The table below gives the band gap and surface energy for 18 films with (11-20) faces. All numbers come from r2SCAN calculations run in VASP 6.6.1.

```
crystal	crystal structure	film	band gap (eV)	surface energy (J/m²)
Li2HCl(11-20)	R-3m	5.0 Å	4.010	0.4
MgZnTe2(11-20)	R3m	4.4 Å	3.154	0.3
Al2PN(11-20)	R3m	3.5 Å	3.147	0.5
Al2CO(11-20)	P-6m2	5.2 Å	2.177	1.5
GaIn4As5(11-20)	R3m	4.2 Å	1.861	0.5
HgSe(11-20)	wurtzite	4.4 Å	1.669	0.1
SnPb4Se3S2(11-20)	R-3m	4.2 Å	1.627	0.2
Al2GaAs2P(11-20)	P3m1	7.9 Å	1.501	0.8
AlInAsP(11-20)	P3m1	6.2 Å	1.426	0.7
Al2SbP(11-20)	R3m	8.3 Å	1.223	0.6
TiSbO3(11-20)	R3m	5.6 Å	0.495	0.1
Al3Ga2Sb5(11-20)	R3m	6.5 Å	0.255	0.6
Cu2AsCl(11-20)	P3m1	6.6 Å	0.000	0.1
BaAgF6(11-20)	R-3m	7.5 Å	0.000	0.2
CuAg(11-20)	R-3m	8.3 Å	0.000	1.2
YZrN2(11-20)	R-3m	13.2 Å	0.000	2.6
Cd4TeS3(11-20)	R-3m	5.8 Å	0.000	0.7
Al3Cu2(11-20)	P-3m1	4.1 Å	0.000	1.1
```

In this table, the band gap and the surface energy are not clearly related.